**Calculated mean nearest-neighbour distance and lattice parameter c for crystals of space group Amm2 that contain boron**

For 11 crystals of space group Amm2 that contain boron, the table gives the mean nearest-neighbour distance and lattice parameter c. These values come from calculations with SevenNet-l3i5, carried out in SevenNet.

```
crystal     mean nearest-neighbour distance (Å)  c (Å)
KB3C5                                     1.639   9.16
BaB3C5                                    1.646   9.20
RbB3C5                                    1.653   9.16
CsB3C5                                    1.669   9.16
Ru3OsB8                                   1.946   8.14
Fe2CoNi3B6                                1.948   7.30
Lu2AlGaB8                                 1.971   7.28
Rh3OsB8                                   1.977   7.97
CoPtB2                                    1.989   7.35
CrWB2                                     2.040   8.22
Fe7NiB4                                   2.114   7.16
```

The largest mean nearest-neighbour distance in the table belongs to Fe7NiB4, at 2.114 Å, and the smallest to KB3C5, at 1.639 Å. As a rule, though not a strict one, the crystals with a larger lattice parameter c are those with a smaller mean nearest-neighbour distance. CrWB2 does not fit this tendency: its lattice parameter c is larger than that of Fe2CoNi3B6 (8.22 Å against 7.30 Å), yet its mean nearest-neighbour distance is larger (2.040 Å against 1.948 Å).